**Calculated volume per atom and density for crystals of space group Immm that contain chlorine**

We ran PBE calculations in VASP for 7 crystals of space group Immm that contain chlorine, and the table shows the resulting volume per atom and density. No calculation was needed for the mean atomic mass, because it is set by the formula of each crystal.

```
crystal,volume per atom (Å³),mean atomic mass (u),density (g/cm³)
LiCl,18.6,21,1.89
Mg2Cl,24.3,28,1.92
Al2Cl2F,18.5,29,2.58
Na2GaCl3,25.1,37,2.45
PdCl4,30.4,50,2.71
TaCl3F,26.4,61,3.86
Hf3B2Cl4,37.3,78,3.46
```

There is a general trend in the table for the mean atomic mass to be higher where the volume per atom is larger. An example that goes the other way: the volume per atom of LiCl (18.6 Å³) is larger than that of Al2Cl2F (18.5 Å³), and still LiCl has a lower mean atomic mass, 21 u compared with 29 u. Of all entries, Al2Cl2F has the smallest volume per atom and Hf3B2Cl4 the largest, at 18.5 Å³ and 37.3 Å³ respectively. The volumes come from PBE, which usually puts them slightly above measured values. Densities are therefore slightly too low.